# Calculated values: formation energy, band gap and volume per atom of crystals that contain zirconium

For 10 crystals that contain zirconium I calculated formation energy, band gap and volume per atom with r2SCAN+rVV10. The runs were done in the unnamed code, and the results are in the table.

```
crystal	formation energy (eV/atom)	band gap (eV)	volume per atom (Å³)
ZrHf3O8 (P-1)	-3.814	5.00	11.04
Zr2SiGeO8 (I-4)	-3.148	4.71	10.11
ZrTiPb2O6 (I4mm)	-2.677	2.59	13.38
Zr2Pb3O7 (I4/mmm)	-2.426	2.42	15.01
ZrSnS4 (P-3m1)	-1.239	1.23	22.91
ZrSnSe4 (P-3m1)	-1.009	0.63	25.98
Zr3SnS8 (P-3m1)	-1.508	0.00	23.02
ZrCoGe2 (P4/nmm)	-0.540	0.00	15.85
ZrCoSi2Ge2 (C2)	-0.001	0.00	15.16
ZrSnTe4 (P-3m1)	-0.599	0.00	31.96
```

Volume per atom ranges from 10.11 Å³ for Zr2SiGeO8 to 31.96 Å³ for ZrSnTe4. There is an inverse tendency between band gap and volume per atom. Where the band gap is larger, the volume per atom is mostly smaller. The tendency breaks for ZrSnSe4 and ZrCoGe2. Although the band gap of ZrSnSe4 (0.63 eV) is larger than that of ZrCoGe2 (0.00 eV), the volume per atom of ZrSnSe4 (25.98 Å³) is larger than that of ZrCoGe2 (15.85 Å³).

Calculations of this kind don't show whether all of these crystals can be made. Some of them exist only on paper.